**Crystals of three elements: calculated formation energy, mean nearest-neighbour distance and density**

The table below lists the formation energy, mean nearest-neighbour distance and density of 16 crystals of three elements, calculated at the revTPSS level with VASP 6.6.1. Unlike the other columns, the mean atomic mass was obtained from the formula rather than from the calculations.

```
crystal           mean atomic mass (u)  formation energy (eV/atom)  mean nearest-neighbour distance (Å)  density (g/cm³)
LaFeO3 (R3m)                     48.55                      -2.394                                 2.05            6.674
AlBiO3 (R3m)                     56.79                      -2.197                                 1.95            8.529
SnSiO4 (Pmmm)                    35.13                      -1.962                                 1.89            5.653
WMoO6 (P4mm)                     46.97                      -1.893                                 1.82            5.436
K3SbBr6 (Fm-3m)                  71.85                      -1.350                                 3.10            2.884
TiMoN2 (P-3m1)                   42.96                      -1.034                                 2.14            7.269
ZrMoN2 (P4/mmm)                  53.80                      -0.972                                 2.22            8.081
CaAgAs (P-62m)                   74.29                      -0.807                                 2.82            5.857
NaSbSe2 (Pmmn)                   75.67                      -0.675                                 2.84            4.918
ZrTaC (P3m1)                     94.73                      -0.644                                 2.22           10.434
Cd2SeS (P4/mmm)                  83.96                      -0.497                                 2.78            6.450
Sn2SeS (P4/mmm)                  87.11                      -0.466                                 2.95            5.641
Pb3Te2S (P-3m1)                 151.48                      -0.436                                 3.12            8.046
Ga2SbN (P3m1)                    68.80                      -0.061                                 2.25            6.387
TaNb3W4 (Cmmm)                  149.38                      -0.021                                 2.73           14.980
TaSi3Ge4 (P-43m)                 69.47                       0.466                                 2.44            5.082
```

Of all entries, Pb3Te2S shows the largest mean nearest-neighbour distance, 3.12 Å, and WMoO6 the smallest, 1.82 Å. In general, a larger mean nearest-neighbour distance goes along with a higher mean atomic mass in this set. Not all pairs follow the trend. For K3SbBr6, the mean nearest-neighbour distance is larger than for ZrTaC (3.10 Å against 2.22 Å), while the mean atomic mass of K3SbBr6 (71.85 u) is lower than that of ZrTaC (94.73 u). An additional exception appears for NaSbSe2 and TaNb3W4, where the larger mean nearest-neighbour distance belongs to NaSbSe2 (2.84 Å, as opposed to 2.73 Å) even though the mean atomic mass of NaSbSe2 is lower (75.67 u compared with 149.38 u). A similar mean nearest-neighbour distance, 2.78 Å for Cd2SeS and 2.73 Å for TaNb3W4, does not imply a similar mean atomic mass: the values are 83.96 u and 149.38 u.